For 16 crystals that contain sulfur, the minimum direct gaps were calculated with LDA. The calculations were run in GPAW, and the results are collected in the table below. The crystal structures had been relaxed with PBEsol before these calculations. The column of mean atomic masses is derived from the formula, not from the calculations. The calculations leave open whether all of these crystals can be made. Some exist only on paper.

| crystal | structure | mean atomic mass (u) | minimum direct gap (eV) |
|---|---|---|---|
| RbSO2F | P2_1/m | 33.70 | 4.053 |
| CdSO4 | Cmcm | 34.74 | 3.514 |
| ZnAl2S4 | spinel | 35.37 | 2.321 |
| TiS2 | I-42d | 37.33 | 1.695 |
| Al2In2SeS3 | Pm | 57.34 | 1.672 |
| BaPbS2 | R-3m | 102.16 | 1.619 |
| K2SnAs2S6 | P-3 | 49.01 | 1.456 |
| RuS2 | Pnnm | 55.06 | 1.441 |
| Zn3Se2S | Cmc2_1 | 64.36 | 1.431 |
| Zn3CdSeS3 | P3m1 | 60.46 | 1.223 |
| In2SeS | Pmn2_1 | 85.17 | 1.219 |
| CdS | P6_3mc | 72.23 | 0.882 |
| KLiTaNbS6 | R3 | 51.23 | 0.664 |
| Na2HgSnSe3S | Cm | 79.28 | 0.521 |
| InAuS3 | C2/c | 81.59 | 0.516 |
| Cd5HgSeS5 | P3m1 | 83.49 | 0.301 |

Crystals with a larger minimum direct gap tend to have a lower mean atomic mass. BaPbS2 and KLiTaNbS6 run against this tendency. BaPbS2 has the larger minimum direct gap (1.619 eV against 0.664 eV), yet its mean atomic mass is higher (102.16 u against 51.23 u). The minimum direct gap ranges from 0.301 eV for Cd5HgSeS5 to 4.053 eV for RbSO2F.